Data for fluorine-doped crystals that contain oxygen: substitution energy and maximum gap near the Fermi level

Below are 11 fluorine-doped crystals that contain oxygen with their substitution energy and maximum gap near the Fermi level. All values are calculated, with r2SCAN in the unnamed code.

| crystal | crystal structure | defect | substitution energy (eV) | max. gap near the Fermi level (eV) |
|---|---|---|---|---|
| CuPb2TeO6 | I4/m | F-doped, cell of 50 atoms | −1.76 | 0.613 |
| Ca2PtO4 | Pbam | F-doped, cell of 28 atoms | −0.67 | 0.738 |
| Cu2GeO4 | I4_1/amd | F-doped, cell of 28 atoms | −0.38 | 0.745 |
| NaLiNb2O6 | R3 | F-doped, cell of 40 atoms | 0.05 | 3.120 |
| Ba3SrMo4O16 | P1 | F-doped, cell of 48 atoms | 0.25 | 3.062 |
| Zn2BiSbO6 | R-3 | F-doped, cell of 30 atoms | 0.26 | 1.736 |
| La2O3 | P-3m1 | F-doped, cell of 30 atoms | 0.93 | 4.254 |
| K6Si2O7 | P2_1/c | F-doped, cell of 30 atoms | 1.47 | 3.530 |
| MgZnO2 | R-3m | F-doped, cell of 28 atoms | 1.49 | 2.957 |
| YPO4 | I4_1/amd | F-doped, cell of 36 atoms | 2.11 | 2.182 |
| YScSiO5 | C2 | F-doped, cell of 32 atoms | 2.22 | 4.717 |

In most pairs of crystals, the one with the higher substitution energy also has the larger maximum gap near the Fermi level. One deviation concerns F-doped YPO4 and F-doped NaLiNb2O6: with 2.11 eV against 0.05 eV, F-doped YPO4 has the higher substitution energy, yet its maximum gap near the Fermi level, 2.182 eV, is smaller than the 3.120 eV of F-doped NaLiNb2O6.